The calculations cover 21 films that contain bismuth. They were run with r2SCAN in GPAW. The table collects the resulting electron affinity, surface energy and band gap.

\begin{tabular}{lrrrrr}
\hline
crystal & crystal structure & film & electron affinity (eV) & surface energy (J/m²) & band gap (eV) \\
\hline
BiPO4(001) & Cmcm & 3.6 Å & 3.8 & 0.42 & 3.559 \\
Ba2TaBiO6(010) & C2/m & 12.2 Å & 2.4 & 0.64 & 2.845 \\
NbVBi2O8(100) & I-4m2 & 11.1 Å & 4.6 & 0.37 & 2.839 \\
Bi2O3(100) & P2\_1/c & 10.8 Å & 1.8 & 0.49 & 2.824 \\
BiVO4(110) & I4\_1/amd & 10.3 Å & 5.1 & 0.54 & 2.778 \\
KBiS2(11-20) & R-3m & 4.2 Å & 1.9 & 0.24 & 2.707 \\
NbSi2BiO8(100) & I-4m2 & 6.8 Å & 4.4 & 0.53 & 2.483 \\
BiS2(001) & C2/m & 4.4 Å & 3.9 & 0.12 & 1.813 \\
Bi2SeO2(101) & I4/mmm & 11.1 Å & 3.0 & 0.42 & 1.787 \\
BiSI(010) & Pnma & 6.2 Å & 4.0 & 0.39 & 1.771 \\
BiSeI(010) & Pnma & 6.3 Å & 4.1 & 0.37 & 1.647 \\
Na3BiO4(100) & I-42m & 13.1 Å & 4.9 & 0.79 & 1.218 \\
KMgBi(100) & P4/nmm & 12.2 Å & 2.8 & 0.44 & 0.843 \\
InBiTe2(11-20) & R-3m & 4.5 Å & 3.8 & 0.24 & 0.741 \\
Ge2BiSbTe5(010) & Cm & 12.1 Å & 4.0 & 0.13 & 0.740 \\
TlBi(110) & zinc blende & 4.8 Å & 3.9 & 0.21 & 0.500 \\
Na3Bi(0001) & P6\_3/mmc & 19.2 Å & 2.4 & 0.28 & 0.439 \\
Al2GaBi3(010) & Imm2 & 13.5 Å & 4.1 & 0.50 & 0.327 \\
TiCoBi(110) & half-Heusler & 4.2 Å & 4.0 & 1.38 & 0.246 \\
Al2InBi2As(010) & Cm & 6.7 Å & 4.5 & 0.50 & 0.245 \\
CuBiSeO(100) & P4/nmm & 9.7 Å & 4.1 & 0.53 & 0.182 \\
\hline
\end{tabular}

The range of the band gap runs from 0.182 eV for CuBiSeO(100) to 3.559 eV for BiPO4(001). For these crystals, the electron affinity and the band gap appear unrelated. Consider the 9 crystals that contain oxygen. Their band gap averages 2.279 eV. For all other crystals, the average is 1.002 eV.